## Calculated formation energy and mean nearest-neighbour distance for crystals that contain aluminium

Here are 10 crystals that contain aluminium. The columns show formation energy and mean nearest-neighbour distance. These are calculated values. The method is PBE, and the program is VASP 6.6.1. The mean atomic mass is known from the formula alone. The calculations do not produce it.

| crystal | mean atomic mass (u) | formation energy (eV/atom) | mean nearest-neighbour distance (Å) |
|---|---|---|---|
| LaTiAl2O6 (I-42m) | 33.67 | −2.94 | 1.99 |
| Na2AlGaO4 (P-3m1) | 25.84 | −1.87 | 2.03 |
| Al3Co (P4_2/mnm) | 34.97 | −0.40 | 2.36 |
| Nb2AlC (R-3m) | 56.20 | −0.48 | 2.36 |
| Al5Sb2As3 (R3m) | 60.32 | −0.32 | 2.53 |
| AlMo3 (Pm-3n) | 78.71 | −0.24 | 2.56 |
| Nb2AlGa5 (Cmmm) | 70.18 | −0.31 | 2.70 |
| LaAlAu3Ge (P2/m) | 138.24 | −0.56 | 2.80 |
| Ti2AlAg (P4/mmm) | 57.65 | −0.19 | 2.82 |
| La2Al3Ru (R-3m) | 76.64 | −0.47 | 2.96 |

La2Al3Ru has the largest mean nearest-neighbour distance in the table, at 2.96 Å. LaTiAl2O6 has the smallest, at 1.99 Å. Compare the mean atomic mass with the mean nearest-neighbour distance. Crystals with a higher mean atomic mass mostly have a larger mean nearest-neighbour distance too. This is a tendency, not a rule. Not every pair fits. AlMo3 has the higher mean atomic mass, 78.71 u compared with 57.65 u for Ti2AlAg. Its mean nearest-neighbour distance, 2.56 Å, is smaller than the 2.82 Å of Ti2AlAg.